**Crystals that contain nickel: volume per atom and density**

Calculated with LDA in VASP: volume per atom and density for 15 crystals that contain nickel.

```
crystal         structure  volume per atom (Å³)  density (g/cm³)
YNi2Pt3              Cmmm                15.502           14.132
NiPt7Si6Ge2            Pm                14.698           12.272
Fe3CoNiPt            P3m1                11.250           11.815
TaNiSi       half-Heusler                14.463           10.246
NiCu                 Cmmm                10.493            9.672
CeZrNi4             F-43m                13.712            9.408
AlNi2               P-3m1                10.875            7.348
NiIrSi4            P4/mmm                13.976            7.193
NiIrSi4              C2/m                14.021            7.170
YScGa10Ni2           Pmmm                15.770            7.134
NiMoP2           P6_3/mmc                12.937            6.950
NiRu3Si8             Cmmm                14.179            5.725
Ni3Ru2Si10         I4/mmm                13.518            5.397
CoNiSi4            P4/nmm                12.471            5.104
Al5Ni2               R-3m                13.595            4.402
```

YScGa10Ni2 has the largest volume per atom at 15.770 Å³. NiCu has the smallest volume per atom at 10.493 Å³. Here density says little about volume per atom. The mean atomic mass divided by the volume per atom gives the density. In u and Å³, the factor 1.6605 converts it to g/cm³.